Table of maximum gap near the Fermi level, distance to the site's neighbours and change in volume per atom for point defects in crystals that contain titanium

Calculations with PBE+D3(BJ) in VASP 6.6.1 gave the maximum gap near the Fermi level, distance to the site's neighbours and change in volume per atom of 6 point defects in crystals that contain titanium, which are collected in this table.

```
crystal     crystal structure                      defect  max. gap near the Fermi level (eV)  mean distance to neighbours (Å)  change in volume (%)
TiS3                   P2_1/m                    12.5% Sc                                 0.2                           2.6054                   1.5
ZrTiS4                  P-3m1  Bi-doped, cell of 24 atoms                                 0.2                           2.6716                   4.2
TiSn2Se2S4                 Cm                    16.7% Cl                                 0.3                           2.6975                   0.5
TiSnS4                  P-3m1  Ta-doped, cell of 24 atoms                                 0.3                           2.4717                  -0.1
TiPI                     P3m1  Si-doped, cell of 27 atoms                                 0.5                           2.5222                  -1.3
TiBr4                    C2/c                     6.25% S                                 0.9                           2.1926                  -1.2
```

The calculated change in volume per atom was largest for Bi-doped ZrTiS4 (4.2 %) and smallest for Si-doped TiPI (-1.3 %). Crystals with a larger change in volume per atom mostly had a smaller maximum gap near the Fermi level. One counterexample was TiBr4 with 6.25% S, whose change in volume per atom of -1.2 % was larger than that of Si-doped TiPI, at -1.3 %. Its maximum gap near the Fermi level, 0.9 eV, was nevertheless larger than the 0.5 eV found for Si-doped TiPI.